## Computed mean nearest-neighbour distance, density and density of states near the Fermi level for a set of crystals of three elements

Calculated values of mean nearest-neighbour distance, density and density of states near the Fermi level are given for 19 crystals of three elements. All calculations were carried out in the unnamed plane-wave code at the r2SCAN level.

<table>
<tr><th>crystal</th><th>structure</th><th>mean nearest-neighbour distance (Å)</th><th>density (g/cm³)</th><th>DOS within 0.2 eV of the Fermi level (states/eV per atom)</th></tr>
<tr><td>TiTa3C4</td><td>Cmmm</td><td>2.210</td><td>12.18</td><td>0.3</td></tr>
<tr><td>TaWTe8</td><td>P422</td><td>2.846</td><td>7.66</td><td>0.3</td></tr>
<tr><td>Hf3NbN4</td><td>Pmmm</td><td>2.224</td><td>12.46</td><td>0.3</td></tr>
<tr><td>Ti2SiN</td><td>P6_3/mmc</td><td>2.226</td><td>4.68</td><td>0.3</td></tr>
<tr><td>Cu3AgPt2</td><td>P3m1</td><td>2.604</td><td>13.75</td><td>0.3</td></tr>
<tr><td>Ru3MoSi2</td><td>P4/mmm</td><td>2.518</td><td>9.65</td><td>0.4</td></tr>
<tr><td>ZrNiP2</td><td>P4/nmm</td><td>2.450</td><td>6.08</td><td>0.4</td></tr>
<tr><td>CoAgSi2</td><td>Pmn2_1</td><td>2.328</td><td>6.22</td><td>0.4</td></tr>
<tr><td>CoNiSi2</td><td>P2_1</td><td>2.312</td><td>6.71</td><td>0.4</td></tr>
<tr><td>Ni5GeAs</td><td>P4/mmm</td><td>2.377</td><td>8.78</td><td>0.6</td></tr>
<tr><td>TiNiGe</td><td>P-62m</td><td>2.459</td><td>7.24</td><td>0.6</td></tr>
<tr><td>Sc3GaO</td><td>Pm-3m</td><td>2.348</td><td>4.49</td><td>0.6</td></tr>
<tr><td>KErH2</td><td>P-3m1</td><td>2.538</td><td>4.33</td><td>0.7</td></tr>
<tr><td>TiNi2B</td><td>Heusler</td><td>2.379</td><td>7.05</td><td>0.7</td></tr>
<tr><td>CaNiGe</td><td>P4/nmm</td><td>2.594</td><td>4.97</td><td>0.7</td></tr>
<tr><td>Ca3SnN</td><td>Pm-3m</td><td>2.645</td><td>3.60</td><td>0.7</td></tr>
<tr><td>Co4SiGe</td><td>P-6m2</td><td>2.302</td><td>8.66</td><td>0.8</td></tr>
<tr><td>Cu2PtRh</td><td>P4/mmm</td><td>2.564</td><td>13.48</td><td>0.9</td></tr>
<tr><td>Ti3Al2W3</td><td>R32</td><td>2.568</td><td>9.87</td><td>1.0</td></tr>
</table>

The densities of states near the Fermi level and densities in the table show no consistent connection.